**Table of calculated Poisson's ratio, longitudinal speed of sound and minimum optical phonon frequency for crystals that contain phosphorus**

Calculations with SevenNet-0 in SevenNet were carried out for 12 crystals that contain phosphorus. The table gives the resulting Poisson's ratio, longitudinal speed of sound and minimum optical phonon frequency.

```
crystal            Poisson's ratio  longitudinal speed of sound (km/s)  min. optical phonon at Γ (cm⁻¹)
Mo4BP2C (P-3m1)             0.3992                                 6.9                             74.7
MoP2 (C2/m)                 0.3816                                 6.3                            114.0
AlIn3Bi2P2 (P1)             0.3643                                 3.1                             23.1
Hf2P (P-62m)                0.3389                                 4.2                             52.1
GaAlP2 (R3m)                0.3321                                 6.1                             90.9
AlGa4P5 (Cm)                0.3292                                 5.5                             82.7
AlGa3In2P6 (P3m1)           0.3157                                 5.2                             37.2
In8As5P3 (Pm)               0.3112                                 3.8                             45.7
AlGaIn3P5 (Imm2)            0.3062                                 5.0                             53.8
GaIn2As2P (I-4m2)           0.3060                                 4.1                             63.1
In6AsP5 (C222)              0.2876                                 4.4                             62.3
Bi4PIO4 (C2/m)              0.2640                                 3.2                            -44.0
```

A higher longitudinal speed of sound mostly goes together with a higher minimum optical phonon frequency in this table. One departure from the trend concerns AlGa3In2P6 and GaIn2As2P. With a longitudinal speed of sound of 5.2 km/s, AlGa3In2P6 lies above GaIn2As2P at 4.1 km/s, but its minimum optical phonon frequency, 37.2 cm⁻¹, is lower than that of GaIn2As2P, 63.1 cm⁻¹. The highest minimum optical phonon frequency in the table belongs to MoP2 (114.0 cm⁻¹), the lowest to Bi4PIO4 (-44.0 cm⁻¹). A negative value among the phonon frequencies stands for an imaginary frequency. It follows that the structure is unstable in the form in which it was calculated. Whether all of these crystals can actually be prepared is not determined by the calculations, and several of them exist only on paper.